I ran PET-OMat-S calculations in UPET 0.3.1 for 8 films with (110) faces, and the table collects the resulting mean nearest-neighbour distance and surface energy.

```
crystal	crystal structure	film	mean nearest-neighbour distance (Å)	surface energy (J/m²)
CaB6(110)	Pm-3m	11.7 Å	1.8599	2.8
Sr2InPO6(110)	Fm-3m	10.9 Å	1.9578	1.4
TiVSi4(110)	F222	8.1 Å	2.4773	2.3
Nb3Co2Mo(110)	Fmm2	6.4 Å	2.4919	2.5
GaFe(110)	CsCl type	6.1 Å	2.4975	1.1
TiCo(110)	CsCl type	10.4 Å	2.4979	1.7
Na2CdPb(110)	F-43m	5.3 Å	3.1133	0.2
Sn(110)	fcc	5.1 Å	3.1324	0.3
```

The mean nearest-neighbour distance is largest for Sn(110), with 3.1324 Å, and smallest for CaB6(110), with 1.8599 Å. In most cases, a crystal whose surface energy is higher has a mean nearest-neighbour distance that is smaller. Nb3Co2Mo(110) goes against this. Its surface energy is higher than that of Sr2InPO6(110) (2.5 J/m² against 1.4 J/m²), yet its mean nearest-neighbour distance is larger (2.4919 Å against 1.9578 Å).